### Crystals that contain cobalt and their computed Fermi velocity and mean nearest-neighbour distance

Here is what I got for 7 crystals that contain cobalt. The table lists their Fermi velocity and mean nearest-neighbour distance, all calculated with PBEsol in VASP 6.6.1.

```
crystal          mean Fermi velocity (×10⁵ m/s)  mean nearest-neighbour distance (Å)
CoRh (C2/m)                                 2.7                               2.5056
FeCo2Pt (Pmmm)                              2.9                               2.4712
Al3Co (R-3m)                                5.0                               2.5156
CoNi2Pd (R3m)                               2.8                               2.4637
CoNiIrMo (Pmmm)                             2.4                               2.5688
FeCo2Pd (Pmm2)                              2.6                               2.4921
CoNiPt (Imm2)                               3.2                               2.5320
```

The Fermi velocity tells you little about the mean nearest-neighbour distance in this table. I don't see a consistent pattern.